# Results for crystals that contain oxygen: densities of states near the Fermi level

The following table holds calculated densities of states near the Fermi level for 16 crystals that contain oxygen. The calculations used PBEsol and were run in CP2K. The structures entering these calculations are those obtained earlier by relaxation with r2SCAN. Unlike the other columns, the mean atomic mass is taken from the formula, not from the calculations.

```
crystal     structure  DOS within 0.2 eV of the Fermi level (states/eV per atom)  mean atomic mass (u)
HfO             P-62m                                                       0.03                 97.24
Ta3MoO6            R3                                                       0.56                 73.48
ZrNbPb2O6      P4/mmm                                                       0.42                 69.45
SbO2         P4_2/mnm                                                       0.32                 51.25
BaSrZrNbO6      F-43m                                                       0.20                 50.51
TiWO4           I-4m2                                                       0.32                 49.28
Cu2SnO3          Imm2                                                       0.19                 48.97
KLaRu2O6       P4/mmm                                                       0.86                 47.61
Ca2TaSnO6      P4/mmm                                                       0.41                 47.58
SrRuO3           Imma                                                       1.04                 47.34
La2AlFeO6      P4/mmm                                                       0.26                 45.66
Sr2ZrNbO6        I4/m                                                       0.23                 45.54
Sr2VO4         I4/mmm                                                       0.32                 41.45
K2Al2TeSO2       Pmm2                                                       0.17                 40.48
LaTiAl2O6       P-3m1                                                       0.63                 33.67
NaFeO2           R-3m                                                       0.26                 27.71
```

No crystal here exceeds SrRuO3 in density of states near the Fermi level, and none falls below HfO. Between density of states near the Fermi level and mean atomic mass, the values in the table reveal no clear connection. Averaged over the 3 crystals that contain lanthanum, the density of states near the Fermi level is 0.58 states/eV per atom. Over the remaining crystals it is 0.34 states/eV per atom.